**Computed band gap, net spin moment per atom and formation energy of crystals that contain lithium**

Calculations with PBEsol in VASP gave the band gap, net spin moment per atom and formation energy of 6 crystals that contain lithium, which are listed in the table. The mean atomic mass in the table was not a result of the calculations but followed from the formula.

```
crystal      structure  band gap (eV)  net moment per atom (μB)  mean atomic mass (u)  formation energy (eV/atom)
Li2MnF6          P-3m1            2.2                      0.33                  20.3                       -2.65
LiNi3AgSnO8        R3m            0.0                      0.13                  38.4                       -1.07
LiGa4Fe6          R-3m            0.0                      1.04                  56.4                       -0.19
Li2MnCl4          Cmmm            1.6                      0.71                  30.1                       -1.53
Li3TaCo2O6        C2/m            0.0                      0.51                  34.6                       -1.86
Li2MnSiO4        I-42m            1.8                      0.00                  20.1                       -2.30
```

Of all entries, LiGa4Fe6 had the highest formation energy, at -0.19 eV/atom, and Li2MnF6 the lowest, at -2.65 eV/atom. Where the formation energy was higher, the mean atomic mass was mostly higher too. Li2MnCl4 and Li3TaCo2O6 did not fit this. The formation energy of Li2MnCl4 was higher (-1.53 eV/atom against -1.86 eV/atom), but its mean atomic mass, 30.1 u, was lower than the 34.6 u of Li3TaCo2O6. Averaged over the 3 crystals that contain manganese, the formation energy was -2.16 eV/atom. For the remaining crystals the mean was -1.04 eV/atom.